Band gaps for a set of crystals of 5 elements

Calculations with PBEsol in Elk provided the band gaps of 8 crystals of 5 elements, which are summarized in the table below. Structural relaxation had been done separately, with r2SCAN, prior to the calculations reported here. Note on the table: the mean atomic mass follows from the formula and is not an output of the calculations.

```
crystal       structure  band gap (eV)  mean atomic mass (u)
YSc2AlInN5         C2/m           1.01                    39
BaSrTiSnO6        F-43m           3.05                    49
BaCaScTaO6        F-43m           3.11                    50
BaSrZrPdO6        F-43m           1.19                    52
HfTiNb2C2N2        P3m1           0.00                    58
CaMgSnPBr3         Pmmm           0.00                    65
WMoSbAsP2            Cm           0.00                    90
Cu2HgGeTe2S2       Fmm2           0.00                    90
```

- The 3 crystals that contain barium have a mean band gap of 2.45 eV, the others one of 0.20 eV.
- When the crystals are compared pairwise, the one with the higher mean atomic mass mostly has the smaller band gap.
- An exception is found in BaCaScTaO6 and YSc2AlInN5. The mean atomic mass is 50 u for BaCaScTaO6 and 39 u for YSc2AlInN5, so BaCaScTaO6 has the higher mean atomic mass, while its band gap, 3.11 eV, is larger than that of YSc2AlInN5, 1.01 eV.